Table of density of states near the Fermi level and change in volume per atom for phosphorus-doped crystals

This memo covers 9 phosphorus-doped crystals. For each one the table gives the density of states near the Fermi level and change in volume per atom, calculated with r2SCAN in VASP 6.6.1.

```
crystal    crystal structure                     defect  DOS within 0.4 eV of the Fermi level (states/eV per atom)  change in volume (%)
NbWC2                  P-6m2  P-doped, cell of 32 atoms                                                        0.4                   3.1
NbSi2C3                   R3  P-doped, cell of 24 atoms                                                        0.3                   4.1
WC                   WC type  P-doped, cell of 36 atoms                                                        0.1                   2.2
HfC                rock salt  P-doped, cell of 32 atoms                                                        0.1                   2.7
Ti6CN5                  C2/m  P-doped, cell of 24 atoms                                                        0.4                   4.9
HfWN                    P31m  P-doped, cell of 27 atoms                                                        0.3                   3.6
Hf4InN3             P6_3/mmc  P-doped, cell of 48 atoms                                                        0.2                   1.9
SrNb2PbO6             P4/mmm  P-doped, cell of 30 atoms                                                        0.3                   3.9
Hf4CN3                  R-3m  P-doped, cell of 32 atoms                                                        0.2                   3.3
```

No crystal in the table exceeds P-doped Ti6CN5 in change in volume per atom (4.9 %), and none falls below P-doped Hf4InN3 (1.9 %). The data show a positive link between density of states near the Fermi level and change in volume per atom, although some crystals may not follow it. One exception is P-doped NbWC2: its density of states near the Fermi level is higher than that of P-doped NbSi2C3 (0.4 states/eV per atom against 0.3 states/eV per atom), yet its change in volume per atom is smaller (3.1 % against 4.1 %).